Films that contain aluminium, work function and density of states near the Fermi level

Below are the work function and density of states near the Fermi level of 14 films that contain aluminium. All values were calculated with r2SCAN, using the unnamed code.

| crystal | crystal structure | film | work function (eV) | DOS within 0.2 eV of the Fermi level (states/eV per atom) |
|---|---|---|---|---|
| AlPd8(001) | I4/mmm | 7.7 Å | 4.9 | 1.12 |
| Ti4Al(10-10) | – | 13 Å, Al at the surface | 4.7 | 0.86 |
| Ti5Al2Si3(010) | – | 9 Å, Al at the surface | 4.3 | 0.72 |
| Ta6Al7(10-11) | R-3m | 13.1 Å | 4.0 | 0.60 |
| Zr2AlC(10-10) | P6_3/mmc | 11.4 Å | 3.7 | 0.57 |
| Al2Au(111) | antifluorite | 6.9 Å | 4.4 | 0.57 |
| MnAlCo2(110) | Heusler | 9.9 Å | 4.7 | 0.54 |
| Al3Ni2Au3(110) | P4mm | 4.6 Å | 4.7 | 0.54 |
| Al2NiPt(100) | I4/mmm | 4.1 Å | 4.9 | 0.52 |
| Al2CoRu(110) | Heusler | 10.4 Å | 4.8 | 0.50 |
| Nb2Al3Cu(10-10) | P6_3/mmc | 13.3 Å | 4.2 | 0.43 |
| TiAl4Mo(001) | C2/m | 12.1 Å | 4.2 | 0.37 |
| AlAu2(001) | I4/mmm | 8.7 Å | 4.7 | 0.32 |
| AlCuAg(100) | Imm2 | 6.0 Å | 3.9 | 0.30 |

No clear connection between the work function and the density of states near the Fermi level can be seen here.